## Crystals of space group Immm and their calculated Young's modulus, longitudinal speed of sound, mean nearest-neighbour distance and maximum zone-centre phonon frequency without LO shift

The table below lists the Young's modulus, longitudinal speed of sound, mean nearest-neighbour distance and maximum zone-centre phonon frequency without LO shift of 17 crystals of space group Immm, all calculated with PET-MAD-S 1.6 in UPET 0.3.1.

```
crystal    Young's modulus (GPa)  longitudinal speed of sound (km/s)  mean nearest-neighbour distance (Å)  max. phonon at Γ, no LO shift (cm⁻¹)
W3MoSi8                    406.9                               6.918                               2.5866                                   446
Hf2TaC3                    396.7                               5.832                               2.2648                                   608
Ta2VC3                     394.2                               6.231                               2.1624                                   644
Hf3CN2                     381.5                               5.705                               2.2715                                   598
Ti4VN5                     371.0                               9.111                               2.0958                                   559
YSc4N5                     356.8                               9.042                               2.2408                                   643
HfTi2N3                    353.3                               7.080                               2.1380                                   561
Hf2VCN2                    349.6                               6.159                               2.1978                                   686
Y2Sc3N5                    322.2                               8.362                               2.2868                                   624
AlMo3                      265.4                               6.312                               2.6482                                   360
Y2InN3                     246.8                               6.739                               2.3864                                   512
Cd2HgF6                     84.9                               4.496                               2.3392                                   386
BaCa2F6                     80.5                               5.408                               2.4033                                   367
Ba3Al2In2                   39.0                               3.245                               3.1088                                   302
Al2Pb                       35.1                               3.225                               2.8766                                   304
Al2Sn                       33.5                               4.038                               2.8665                                   284
Cs3BrCl2                    15.9                               2.504                               3.4973                                   114
```

The maximum zone-centre phonon frequency without LO shift and the Young's modulus tend to rise together: where the maximum zone-centre phonon frequency without LO shift is higher, the Young's modulus is mostly higher too. Hf2VCN2 and W3MoSi8 go against this: Hf2VCN2 has the higher maximum zone-centre phonon frequency without LO shift of the two (686 cm⁻¹ against 446 cm⁻¹), yet its Young's modulus is lower (349.6 GPa against 406.9 GPa). The Young's modulus ranges from 15.9 GPa for Cs3BrCl2 up to 406.9 GPa for W3MoSi8.